### Data on crystals of two elements: refractive index and density

The following data cover 8 crystals of two elements. Their refractive index and density were calculated with PBEsol, using Quantum ESPRESSO.

| crystal | structure | long-wavelength refractive index | density (g/cm³) |
|---|---|---|---|
| GeC | P6_3mc | 2.8 | 5.9 |
| GeC5 | P3m1 | 2.7 | 4.8 |
| PbCl2 | Pnma | 2.3 | 6.0 |
| SnO2 | P3_221 | 2.0 | 5.1 |
| CdCl2 | Pnnm | 2.0 | 4.2 |
| LiBr | wurtzite | 1.7 | 2.9 |
| Al2O3 | P3_121 | 1.7 | 2.8 |
| SiO2 | Fddd | 1.5 | 2.4 |

The values of density span the interval between SiO2, with 2.4 g/cm³, and PbCl2, with 6.0 g/cm³. Where the refractive index is higher, the density is generally higher too. The tendency does not hold for GeC and PbCl2. Here the crystal with the higher refractive index, GeC (2.8 against 2.3), has the lower density (5.9 g/cm³ against 6.0 g/cm³). Of the crystals listed, 3 contain oxygen. Their mean density is 3.4 g/cm³, compared with 4.8 g/cm³ for the others.